# Computed band gap, electron affinity and ionisation energy for films with (10-10) faces

The following table gives the band gap, electron affinity and ionisation energy for 10 films with (10-10) faces. Every entry is the result of an LDA calculation performed with VASP.

```json
[
  {"crystal": "CdO(10-10)", "crystal structure": "wurtzite", "film": "9.3 Å", "band gap (eV)": 0.3, "electron affinity (eV)": 5.6, "ionisation energy (eV)": 5.9},
  {"crystal": "InSb(10-10)", "crystal structure": "wurtzite", "film": "11.8 Å", "band gap (eV)": 0.6, "electron affinity (eV)": 4.2, "ionisation energy (eV)": 4.7},
  {"crystal": "InN(10-10)", "crystal structure": "wurtzite", "film": "6.1 Å", "band gap (eV)": 0.6, "electron affinity (eV)": 4.8, "ionisation energy (eV)": 5.4},
  {"crystal": "AlInS3(10-10)", "crystal structure": "P6_3/mmc", "film": "13.5 Å", "band gap (eV)": 0.8, "electron affinity (eV)": 5.0, "ionisation energy (eV)": 5.7},
  {"crystal": "Ga3As2P(10-10)", "crystal structure": "–", "film": "10 Å, P at the surface", "band gap (eV)": 1.1, "electron affinity (eV)": 4.2, "ionisation energy (eV)": 5.4},
  {"crystal": "Cd3Se2S(10-10)", "crystal structure": "–", "film": "11 Å, S at the surface", "band gap (eV)": 1.2, "electron affinity (eV)": 4.8, "ionisation energy (eV)": 6.0},
  {"crystal": "MgTe(10-10)", "crystal structure": "NiAs type", "film": "11.0 Å", "band gap (eV)": 1.4, "electron affinity (eV)": 4.5, "ionisation energy (eV)": 5.8},
  {"crystal": "ScAlN2(10-10)", "crystal structure": "R-3m", "film": "3.5 Å", "band gap (eV)": 1.6, "electron affinity (eV)": 3.0, "ionisation energy (eV)": 4.6},
  {"crystal": "SiC(10-10)", "crystal structure": "wurtzite", "film": "10.6 Å, H-capped", "band gap (eV)": 2.6, "electron affinity (eV)": 2.5, "ionisation energy (eV)": 5.1},
  {"crystal": "Cs2ICl(10-10)", "crystal structure": "R-3m", "film": "10.1 Å", "band gap (eV)": 3.1, "electron affinity (eV)": 1.9, "ionisation energy (eV)": 5.0}
]
```

I find that ionisation energy and electron affinity tend to rise together: where the ionisation energy is higher, the electron affinity is usually larger as well. Consider SiC(10-10) and InSb(10-10). The ionisation energy is 5.1 eV for SiC(10-10) and 4.7 eV for InSb(10-10), so SiC(10-10) has the higher ionisation energy. Its electron affinity, however, is smaller: 2.5 eV, as against 4.2 eV. The ionisation energy ranges from 4.6 eV for ScAlN2(10-10) to 6.0 eV for Cd3Se2S(10-10).